Calculated mean nearest-neighbour distance and maximum zone-centre phonon frequency without LO shift for crystals that contain lanthanum

The following mean nearest-neighbour distance and maximum zone-centre phonon frequency without LO shift of 19 crystals that contain lanthanum were calculated with MACE 0.3.16 at the MACE-MPA-0 level.

| crystal | mean nearest-neighbour distance (Å) | max. phonon at Γ, no LO shift (cm⁻¹) |
|---|---|---|
| La2TiCuSe6 (Fm-3m) | 2.653 | 252 |
| La2CoCuSb4 (P-4m2) | 2.918 | 166 |
| LaYSb2Te2 (P4mm) | 3.174 | 131 |
| LaLuAl2O6 (I-42m) | 2.003 | 748 |
| LaLuAl2O6 (Imm2) | 1.990 | 730 |
| Ba2LaAu3O6 (P4/mmm) | 2.260 | 565 |
| La2AsO2 (I4/mmm) | 2.564 | 451 |
| La2TaPO8 (Cm) | 1.919 | 827 |
| Rb2La2Sb2O (Imm2) | 2.833 | 386 |
| LaH3 (Fm-3m) | 2.411 | 955 |
| La2SnPbO6 (P4/mmm) | 2.259 | 624 |
| LiLaAg4Ge4 (P4mm) | 2.720 | 201 |
| LaYN2 (P4/mmm) | 2.558 | 349 |
| LaNd (R-3m) | 3.712 | 75 |
| LaGaGe (P-6m2) | 2.764 | 242 |
| KLaMoO4 (I4mm) | 2.150 | 546 |
| LaLuO3 (Pnma) | 2.237 | 602 |
| LaMg2Al3 (P6/mmm) | 2.910 | 357 |
| LaLuY2O6 (Cm) | 2.259 | 562 |

The mean nearest-neighbour distance tends to run against the maximum zone-centre phonon frequency without LO shift: a higher maximum zone-centre phonon frequency without LO shift usually comes with a smaller mean nearest-neighbour distance. Compare LaH3 with KLaMoO4: the maximum zone-centre phonon frequency without LO shift is 955 cm⁻¹ against 546 cm⁻¹, while the mean nearest-neighbour distance is 2.411 Å against 2.150 Å, so the mean nearest-neighbour distance of LaH3 is larger despite its higher maximum zone-centre phonon frequency without LO shift. Rb2La2Sb2O and La2TiCuSe6 likewise break the trend. The maximum zone-centre phonon frequency without LO shift of Rb2La2Sb2O is higher, at 386 cm⁻¹ compared with 252 cm⁻¹, whereas its mean nearest-neighbour distance is larger: 2.833 Å against 2.653 Å for La2TiCuSe6. The 10 crystals that contain oxygen have a mean maximum zone-centre phonon frequency without LO shift of 604 cm⁻¹, the others one of 303 cm⁻¹.